For 9 point defects in crystals that contain cerium, I ran MACE-MPA-0 calculations in MACE 0.3.16 and collected the change in volume per atom and distance to the site's neighbours in the table below.

| crystal | crystal structure | defect | change in volume (%) | mean distance to neighbours (Å) |
|---|---|---|---|---|
| CeZr3O8 | Amm2 | In-doped, cell of 24 atoms | 1.94 | 2.36 |
| CeO2 | fluorite | 25% La | 4.26 | 2.46 |
| LaCeTa2S2 | P4mm | Sc-doped, cell of 24 atoms | -2.37 | 2.72 |
| CeAs | rock salt | 6.25% Zr | -2.05 | 2.87 |
| CeZrNi4 | F-43m | V-doped, cell of 24 atoms | -1.05 | 2.93 |
| CeAl2 | cubic Laves | 25% Pb | 10.60 | 2.96 |
| CeB6 | Pm-3m | Nd-doped, cell of 28 atoms | 0.92 | 3.04 |
| LaCeFe2Si2 | P4mm | Ba-doped, cell of 24 atoms | 2.81 | 3.31 |
| CeAuSn | P6_3mc | 25% La | 1.37 | 3.48 |

- CeAuSn with 25% La has the largest distance to the site's neighbours in the table at 3.48 Å, and In-doped CeZr3O8 the smallest distance to the site's neighbours at 2.36 Å.
- The change in volume per atom does not follow the distance to the site's neighbours in any clear way across these crystals.
- V-doped CeZrNi4 and CeAl2 with 25% Pb have nearly the same distance to the site's neighbours (2.93 Å and 2.96 Å), but clearly different changes in volume per atom: -1.05 % and 10.60 %.